# Volume per atom, effective hole mass and minimum optical phonon frequency for crystals of three elements

The values in the table are not measured but calculated: volume per atom, effective hole mass and minimum optical phonon frequency for 6 crystals of three elements, obtained with r2SCAN+D3(BJ) in the unnamed code.

```
crystal   structure  volume per atom (Å³)  hole mass (mₑ)  min. optical phonon at Γ (cm⁻¹)
Ga3InTe4       P3m1                31.674           0.225                             17.0
Au5HI4       I4/mmm                31.410           0.361                           -652.4
PTeI           P3m1                29.688           0.425                             78.8
TaCu3Se4      P-43m                22.012           0.623                             74.0
WTeSe         P-6m2                22.863           0.626                             22.3
HfSiS4     I4_1/amd                20.590           0.956                            -54.5
```

Crystals with a larger volume per atom mostly have a smaller effective hole mass. Check WTeSe and TaCu3Se4 for yourself. WTeSe has the larger volume per atom (22.863 Å³, against 22.012 Å³ for TaCu3Se4), yet its effective hole mass (0.626 mₑ) is larger than that of TaCu3Se4 (0.623 mₑ). Looking down the volume per atom column, the largest value belongs to Ga3InTe4 (31.674 Å³) and the smallest to HfSiS4 (20.590 Å³). When you meet a negative number among the phonon frequencies in the table, read it as an imaginary frequency. The structure in this form is then not stable.